Effective electron mass, density, mean nearest-neighbour distance and minimum direct gap computed for crystals that contain zirconium

The table below gives the effective electron mass, density, mean nearest-neighbour distance and minimum direct gap of 7 crystals that contain zirconium. All values come from AM05 calculations carried out in VASP.

```
crystal	structure	electron mass (mₑ)	density (g/cm³)	mean nearest-neighbour distance (Å)	minimum direct gap (eV)
BaZr2GeO6	Pmm2	1.07	5.63	2.122	3.360
SrZrAl2O6	P4/mmm	0.60	5.46	1.979	2.320
LiZr2AsO6	P4/mmm	0.42	4.47	2.183	1.048
ZrAl2PbO6	P4/mmm	0.69	7.37	1.984	2.645
Ba2ZrSnO6	P4/mmm	0.31	6.70	2.241	2.610
LiZr2BiO6	P4/mmm	0.45	6.00	2.204	2.405
LiZr2SbO6	P4/mmm	0.45	4.98	2.199	2.060
```

BaZr2GeO6 shows the largest minimum direct gap in the table (3.360 eV), while LiZr2AsO6 shows the smallest (1.048 eV). On the whole, the density grows with the minimum direct gap, although the trend admits exceptions. BaZr2GeO6 and Ba2ZrSnO6 depart from the trend. With a minimum direct gap of 3.360 eV, BaZr2GeO6 exceeds Ba2ZrSnO6 (2.610 eV), yet the density of BaZr2GeO6, 5.63 g/cm³, is lower than that of Ba2ZrSnO6, 6.70 g/cm³. We see a steady rise in the minimum direct gap when a single element moves down its group: LiZr2AsO6 1.048 eV, LiZr2SbO6 2.060 eV, LiZr2BiO6 2.405 eV.